The following table collects minimum direct gap, mean nearest-neighbour distance and density for 15 crystals of space group R-3m that contain selenium. These are calculated values, obtained with r2SCAN using VASP 6.6.1. Unlike the other columns, the mean atomic mass does not come from the calculations but from the formula of each crystal.

```
crystal     mean atomic mass (u)  minimum direct gap (eV)  mean nearest-neighbour distance (Å)  density (g/cm³)
K2CdSe2O6                   40.4                      4.7                                1.959              4.1
Rb2PbSeSO6                  53.2                      3.7                                1.955              4.8
AlAgSe2                     73.2                      1.8                                2.490              5.3
Ge5Te2Se3                   85.5                      0.3                                2.857              5.9
LaCuSe2                     90.1                      2.5                                2.431              4.5
Ge5Te3Se2                   90.4                      0.2                                2.903              6.1
LiBiSe2                     93.5                      1.4                                2.867              6.4
CsYSe2                      94.9                      2.9                                3.074              4.8
Ba2SeS                      96.4                      2.6                                3.249              4.6
NaBiSe2                     97.5                      1.6                                2.976              6.0
ScAuSe2                    100.0                      1.7                                2.479              6.3
Sn3Pb4Se7                  124.1                      0.1                                3.035              7.3
SnPb4Se3S2                 124.9                      0.4                                3.011              7.4
TlBiSe2                    142.8                      0.5                                3.047              7.9
Pb2TeSe                    155.2                      0.9                                3.145              8.0
```

There is a tendency in the table for the density to be lower where the minimum direct gap is larger. We should not read too much into this tendency. For LiBiSe2 the minimum direct gap is 1.4 eV and for Ge5Te2Se3 it is 0.3 eV, so LiBiSe2 has the larger minimum direct gap. Its density, however, is higher, at 6.4 g/cm³ against 5.9 g/cm³.